**Crystals that contain antimony: band gaps**

The band gaps given here for 11 crystals that contain antimony were obtained by calculation, using rSCAN as implemented in VASP. The calculations use structures that had first been relaxed with PBE+D3(BJ). The mean atomic mass needs no calculation. It is given by the formula of each crystal.

```
crystal      structure  mean atomic mass (u)  band gap (eV)
NbSbF8            Cmmm                  36.7          2.071
Sb3As5O12           P1                  46.6          3.592
SbAsO3          P2_1/c                  48.9          3.601
NbSbCl8           Cmmm                  49.8          0.878
GaSbP2            P3m1                  63.4          0.000
GaSbAs2           P3m1                  85.3          0.000
ScSb3Te2Se4        R3m                  98.1          0.340
ScSb3Te5Se          Cm                 112.7          0.483
BiSb3Te2Se4        R3m                 114.5          0.340
InSb3Te5Se          Cm                 119.7          0.000
BiSb3Te4Se2         Pm                 124.3          0.327
```

The mean atomic mass hardly separates SbAsO3 (48.9 u) from NbSbCl8 (49.8 u), whereas the band gap does: 3.601 eV for SbAsO3 and 0.878 eV for NbSbCl8. Looking at the mean atomic mass and the band gap side by side, one tends to fall as the other rises. Compare BiSb3Te2Se4 with GaSbP2. Although BiSb3Te2Se4 has the higher mean atomic mass (114.5 u, against 63.4 u for GaSbP2), its band gap of 0.340 eV is larger than the 0.000 eV of GaSbP2. If the table is split into the 3 crystals that contain arsenic and the rest, the mean band gap is 2.398 eV for the first group and 0.555 eV for the second.